## Table of calculated reflectance at 589 nm and volume per atom: crystals of four elements

Listed below are the reflectance at 589 nm and volume per atom of 7 crystals of four elements, as calculated with LAK in VASP 6.6.1. No calculation is required for the mean atomic mass, which is determined by the formula.

| crystal | reflectance at 589 nm (%) | mean atomic mass (u) | volume per atom (Å³) |
|---|---|---|---|
| CuCSN (P6_3mc) | 16.22 | 30 | 17.71 |
| CuTeCN (P6_3mc) | 18.21 | 54 | 24.54 |
| Ga2TeSeS (Cc) | 21.98 | 76 | 28.79 |
| CuSiAsS (R3m) | 29.13 | 50 | 19.86 |
| Li8AlGa3Rh4 (P-43m) | 67.05 | 44 | 13.66 |
| Li4AlGaRh2 (P-4m2) | 67.19 | 41 | 13.63 |
| Li8Al3GaRh4 (P-43m) | 67.61 | 39 | 13.61 |

Across the table, a higher reflectance at 589 nm mostly coincides with a smaller volume per atom. One deviation is seen for Ga2TeSeS compared with CuCSN: the reflectance at 589 nm is higher for Ga2TeSeS (21.98 %) than for CuCSN (16.22 %), whereas the volume per atom of Ga2TeSeS (28.79 Å³) is larger than that of CuCSN (17.71 Å³). The highest reflectance at 589 nm in the table is found for Li8Al3GaRh4 (67.61 %), and the lowest reflectance at 589 nm for CuCSN (16.22 %).